Calculations with PBEsol in SIESTA 5.4.2 were carried out for 9 elemental crystals, and the resulting c-axis product of resistivity and mean free path and maximum zone-centre phonon frequency without LO shift are collected in the table.

| crystal | structure | c-axis product of resistivity and mean free path (×10⁻¹⁶ Ω m²) | max. phonon at Γ, no LO shift (cm⁻¹) |
|---|---|---|---|
| Li | hcp | 9.7 | 332.36 |
| Zr | hcp | 9.6 | 167.30 |
| Mg | hcp | 8.6 | 250.78 |
| Sn | hcp | 6.6 | 109.94 |
| Zn | hcp | 6.4 | 252.80 |
| Si | I4_1/amd | 6.1 | 338.04 |
| Re | hcp | 4.5 | 116.41 |
| Os | hcp | 4.3 | 220.44 |
| Ru | hcp | 3.8 | 274.57 |

Within this table, c-axis product of resistivity and mean free path cannot be predicted from maximum zone-centre phonon frequency without LO shift in any evident way. In terms of c-axis product of resistivity and mean free path, Li comes out on top with 9.7 ×10⁻¹⁶ Ω m², and Ru at the bottom with 3.8 ×10⁻¹⁶ Ω m².